Logged here are 8 crystals with the half-Heusler structure that contain carbon with their lattice parameter a and minimum optical phonon frequency, computed at the PBEsol level using VASP. Unlike the other columns, the mean atomic mass is not a computed quantity but follows from the formula.

| crystal | a (Å) | mean atomic mass (u) | min. optical phonon at Γ (cm⁻¹) |
|---|---|---|---|
| LiAlC | 4.89 | 15.3 | 533.2 |
| LiGaC | 4.93 | 29.6 | 436.6 |
| LiInC | 5.35 | 44.6 | 381.9 |
| LiTlC | 5.52 | 74.4 | 318.4 |
| ZnAlC | 5.25 | 34.8 | 191.4 |
| AlInC | 5.78 | 51.3 | -83.2 |
| NiSnC | 5.50 | 63.1 | -152.4 |
| NiPbC | 5.67 | 92.6 | -164.7 |

For minimum optical phonon frequency, the extremes are LiAlC at 533.2 cm⁻¹ and NiPbC at -164.7 cm⁻¹, the former being the highest and the latter the lowest in the set. There is a general tendency in the table for a higher mean atomic mass to go with a lower minimum optical phonon frequency, although it does not hold for every pair. It does not hold for LiTlC against AlInC: mean atomic mass 74.4 u against 51.3 u, but minimum optical phonon frequency 318.4 cm⁻¹ against -83.2 cm⁻¹, so the minimum optical phonon frequency of LiTlC is higher. LiAlC 533.2 cm⁻¹, LiGaC 436.6 cm⁻¹, LiInC 381.9 cm⁻¹, LiTlC 318.4 cm⁻¹: here one element moves down its group whilst the others stay fixed, and each step brings a fall in minimum optical phonon frequency. A minus sign on a phonon frequency in this table marks it as imaginary, and a structure with such a frequency is not stable in this form.